## Crystals that contain phosphorus: Poisson's ratio and Debye temperature

The following values are calculated, not measured: Poisson's ratio and Debye temperature for 19 crystals that contain phosphorus, obtained with SevenNet-l3i5 in SevenNet.

```json
[
  {"crystal": "Al3P3N8 (P-6)", "Poisson's ratio": 0.3002, "elastic Debye temperature (K)": 796.77},
  {"crystal": "B4BiP3 (Amm2)", "Poisson's ratio": 0.2034, "elastic Debye temperature (K)": 595.56},
  {"crystal": "AlBP2 (R3m)", "Poisson's ratio": 0.2885, "elastic Debye temperature (K)": 575.06},
  {"crystal": "Al3BP4 (P-43m)", "Poisson's ratio": 0.3060, "elastic Debye temperature (K)": 557.86},
  {"crystal": "AlB2SbP2 (P3m1)", "Poisson's ratio": 0.2242, "elastic Debye temperature (K)": 495.09},
  {"crystal": "Al8AsP7 (P3m1)", "Poisson's ratio": 0.2948, "elastic Debye temperature (K)": 479.45},
  {"crystal": "TiMoP2 (Imm2)", "Poisson's ratio": 0.3104, "elastic Debye temperature (K)": 478.26},
  {"crystal": "MnFe3Co4P4 (Pm)", "Poisson's ratio": 0.3188, "elastic Debye temperature (K)": 425.97},
  {"crystal": "Zr7P4O8 (P-1)", "Poisson's ratio": 0.3329, "elastic Debye temperature (K)": 393.45},
  {"crystal": "Al3As2P (I-4m2)", "Poisson's ratio": 0.3000, "elastic Debye temperature (K)": 385.65},
  {"crystal": "Al2GaIn5P8 (Fmm2)", "Poisson's ratio": 0.2515, "elastic Debye temperature (K)": 349.50},
  {"crystal": "Al5SbAs3P (R3m)", "Poisson's ratio": 0.2931, "elastic Debye temperature (K)": 333.98},
  {"crystal": "InP (wurtzite)", "Poisson's ratio": 0.2545, "elastic Debye temperature (K)": 308.69},
  {"crystal": "Al4GaSb3P2 (R3m)", "Poisson's ratio": 0.3019, "elastic Debye temperature (K)": 286.42},
  {"crystal": "In4SbP3 (Amm2)", "Poisson's ratio": 0.2668, "elastic Debye temperature (K)": 246.08},
  {"crystal": "InTlP2 (R3m)", "Poisson's ratio": 0.2328, "elastic Debye temperature (K)": 244.59},
  {"crystal": "GaInSbP (R3m)", "Poisson's ratio": 0.2628, "elastic Debye temperature (K)": 243.45},
  {"crystal": "LuPd4P2 (P4_2/mnm)", "Poisson's ratio": 0.4141, "elastic Debye temperature (K)": 207.04},
  {"crystal": "InP (NiAs type)", "Poisson's ratio": 0.4051, "elastic Debye temperature (K)": 189.70}
]
```

In this set of crystals, the Poisson's ratio and the Debye temperature do not appear to be related in any clear way. Of the crystals listed, Al3P3N8 has the highest Debye temperature, at 796.77 K, while InP (NiAs type) has the lowest, at 189.70 K. The 6 crystals that contain indium have a mean Debye temperature of 263.67 K, against 462.35 K for the others. For Al3P3N8 the Poisson's ratio is 0.3002, and for Al8AsP7 it is 0.2948, so the two are close. Their Debye temperatures, however, are 796.77 K and 479.45 K.